### Computed volume per atom and lattice parameter c for crystals of space group R-3c that contain sulfur

We calculate volume per atom and lattice parameter c for 7 crystals of space group R-3c that contain sulfur with PET-OMat-S, running UPET, and list the results below. Mean atomic mass needs no calculation. The formula fixes it.

| crystal | volume per atom (Å³) | c (Å) | mean atomic mass (u) |
|---|---|---|---|
| Lu2S3 | 23.85 | 18.2090 | 89 |
| In2S3 | 22.93 | 17.8557 | 65 |
| TeS3 | 21.94 | 13.6013 | 56 |
| Ga2S3 | 18.77 | 16.7936 | 47 |
| Al2S3 | 17.54 | 16.4352 | 30 |
| Mn2S3 | 15.34 | 15.6623 | 41 |
| SO3 | 8.07 | 11.4727 | 20 |

The lattice parameter c is largest for Lu2S3 (18.2090 Å) and smallest for SO3 (11.4727 Å). The table shows the lattice parameter c mostly following the volume per atom: larger volume per atom, larger lattice parameter c. TeS3 and Al2S3 do not fit the tendency. With the larger volume per atom (21.94 Å³ against 17.54 Å³), TeS3 still has the smaller lattice parameter c (13.6013 Å against 16.4352 Å). We follow one element down its group while the rest stays fixed: Al2S3 16.4352 Å, Ga2S3 16.7936 Å, In2S3 17.8557 Å. The lattice parameter c grows at every step.